This table summarises the change in volume per atom and distance to the site's neighbours of 10 point defects in crystals that contain arsenic. The values are not measured but were calculated with PBEsol in VASP.

| crystal | crystal structure | defect | change in volume (%) | mean distance to neighbours (Å) |
|---|---|---|---|---|
| Al4In4Sb3As5 | Cm | 25% Si | -0.56 | 2.4714 |
| Sr2AgPtAs2 | P-6m2 | Au-doped, cell of 24 atoms | 0.00 | 2.5055 |
| Al3GaAs2P2 | Cm | Cd-doped, cell of 32 atoms | 1.12 | 2.5336 |
| As3P | R-3m | Si-doped, cell of 32 atoms | -1.03 | 2.4631 |
| Ga3InAs3P | Pm | S-doped, cell of 32 atoms | 0.32 | 2.5353 |
| BaCu2AsP | I4mm | Si-doped, cell of 25 atoms | -1.83 | 2.3896 |
| InAs | I-4m2 | 6.25% Cd, −1.5% biaxial strain in the (001) plane | -0.19 | 2.6052 |
| Al2Ga3SbAs4 | R3m | C-doped, cell of 30 atoms | -4.63 | 2.0309 |
| Al3SbAsP | P3m1 | Si-doped, +2.4% biaxial strain in the (0001) plane, cell of 24 atoms | -0.46 | 2.4537 |
| Ga4InAs5 | I-4 | 8.33% Be | -2.01 | 2.2681 |

Of the crystals listed, InAs with 6.25% Cd has the largest distance to the site's neighbours, at 2.6052 Å, and C-doped Al2Ga3SbAs4 the smallest distance to the site's neighbours, at 2.0309 Å. A larger change in volume per atom is, for the most part, accompanied by a larger distance to the site's neighbours. One departure concerns Cd-doped Al3GaAs2P2 and InAs with 6.25% Cd. With a change in volume per atom of 1.12 %, Cd-doped Al3GaAs2P2 exceeds InAs with 6.25% Cd (-0.19 %), while its distance to the site's neighbours, at 2.5336 Å, is smaller than that of InAs with 6.25% Cd, at 2.6052 Å. The 3 crystals that contain antimony have a mean distance to the site's neighbours of 2.3187 Å, compared with 2.4715 Å for the remainder.